The table lists the defect formation energy, outward shift of the neighbours and maximum shift of a host atom of 12 oxygen vacancies, calculated with SevenNet-l3i5 in SevenNet 0.13.0.

| crystal | crystal structure | defect | defect formation energy (eV) | mean outward shift of neighbours (Å) | max. shift of a host atom (Å) |
|---|---|---|---|---|---|
| MgZnO2 | P3m1 | O vacancy (next to 4 Mg), cell of 31 atoms | 6.5 | 0.00 | 0.018 |
| HfO2 | P2_1/c | O vacancy (4-fold site), cell of 23 atoms | 7.1 | -0.01 | 0.059 |
| Ba2ZrHfO6 | P4/mmm | O vacancy (next to 2 Hf), cell of 29 atoms | 7.0 | 0.07 | 0.071 |
| ZrO2 | I4_1/amd | O vacancy, cell of 29 atoms | 6.2 | 0.02 | 0.103 |
| GeO2 | P4_2/mnm | O vacancy, cell of 23 atoms | 4.2 | -0.02 | 0.154 |
| LaYO3 | P3m1 | O vacancy (12-fold site), cell of 29 atoms | 6.5 | -0.01 | 0.155 |
| Y2TaNbO8 | C2 | O vacancy (site 2 of 4), cell of 23 atoms | 6.3 | 0.01 | 0.163 |
| Sc2O3 | C2/m | O vacancy (site 1 of 5), cell of 44 atoms | 0.3 | 0.15 | 0.253 |
| Mg4ZnO5 | I4/m | O vacancy (next to 4 Mg and 2 Zn), cell of 39 atoms | 5.4 | -0.05 | 0.267 |
| Mg3ZnO4 | Pm-3m | O vacancy (next to 4 Mg and 2 Zn), cell of 31 atoms | 5.4 | -0.05 | 0.286 |
| TeO2 | P4_12_12 | O vacancy, cell of 23 atoms | 1.0 | -0.07 | 0.287 |
| TaNbO5 | Pm | O vacancy (next to 2 Ta), cell of 27 atoms | 4.7 | 0.09 | 0.320 |

Where the defect formation energy was higher, the maximum shift of a host atom was usually smaller. A counterexample was the O vacancy in TaNbO5 compared with the O vacancy in Sc2O3. Its defect formation energy of 4.7 eV exceeded the 0.3 eV of the O vacancy in Sc2O3, but its maximum shift of a host atom of 0.320 Å was larger than the 0.253 Å of the O vacancy in Sc2O3. The O vacancy in Mg4ZnO5 and the O vacancy in GeO2 likewise departed from the tendency. With 5.4 eV, the O vacancy in Mg4ZnO5 had a higher defect formation energy than the O vacancy in GeO2, which had 4.2 eV, but the maximum shift of a host atom of the O vacancy in Mg4ZnO5 (0.267 Å) was larger than that of the O vacancy in GeO2 (0.154 Å). The defects were neutral, and their energies were for atoms exchanged with the pure elements.